### Calculated formation energy and mean nearest-neighbour distance of crystals that contain lithium

This table collects formation energy and mean nearest-neighbour distance for 6 crystals that contain lithium, all obtained from PBEsol calculations in ABINIT.

```
crystal            structure  formation energy (eV/atom)  mean nearest-neighbour distance (Å)
Li2Pb           antifluorite                      -0.025                                 2.85
LiInGe          half-Heusler                      -0.260                                 2.72
Rb2LiRhBr6             P-3m1                      -1.347                                 2.71
LiMgF3      cubic perovskite                      -3.089                                 2.10
Li2O            antifluorite                      -1.873                                 1.99
LiV2BiO7                  C2                      -2.164                                 1.78
```

As a rule, the formation energy is higher for the crystals whose mean nearest-neighbour distance is larger. Compare LiMgF3 and Li2O. The mean nearest-neighbour distance is 2.10 Å for LiMgF3 and 1.99 Å for Li2O, and the formation energy is -3.089 eV/atom for LiMgF3 and -1.873 eV/atom for Li2O. The crystal with the larger mean nearest-neighbour distance thus has the lower formation energy, against the tendency. Li2Pb has the largest mean nearest-neighbour distance in the table, 2.85 Å, and LiV2BiO7 the smallest, 1.78 Å.